**Lattice parameters a for a set of crystals of space group Pmmm that contain ruthenium**

For this exercise I calculated the lattice parameters a of 12 crystals of space group Pmmm that contain ruthenium with SevenNet-l3i5, running SevenNet, and collected the results in the table below. I did not calculate the mean atomic mass. It comes directly from the chemical formula.

| crystal | mean atomic mass (u) | a (Å) |
|---|---|---|
| CoCuRu2 | 81.15 | 2.5955 |
| CoNiRu2 | 79.94 | 2.6219 |
| CoRu7 | 95.80 | 2.6950 |
| Al8Co3Ru5 | 56.13 | 2.9666 |
| Al8CuPtRu6 | 67.56 | 3.0237 |
| Al4CuIrRu2 | 70.73 | 3.0294 |
| HfRu2W | 141.12 | 3.1092 |
| Ir2RuWO8 | 66.45 | 3.2035 |
| CoNiPtRu | 103.44 | 3.4903 |
| Ti2CoCu2Pt2Ru | 96.62 | 3.5013 |
| Ni7PdPtRu3 | 84.63 | 3.7198 |
| SrCaTiRuO6 | 37.26 | 3.9134 |

The lattice parameter a and mean atomic mass columns show no clear relation to each other.

Calculations of this kind do not tell us whether all of these crystals can be made, and some of them exist only on paper.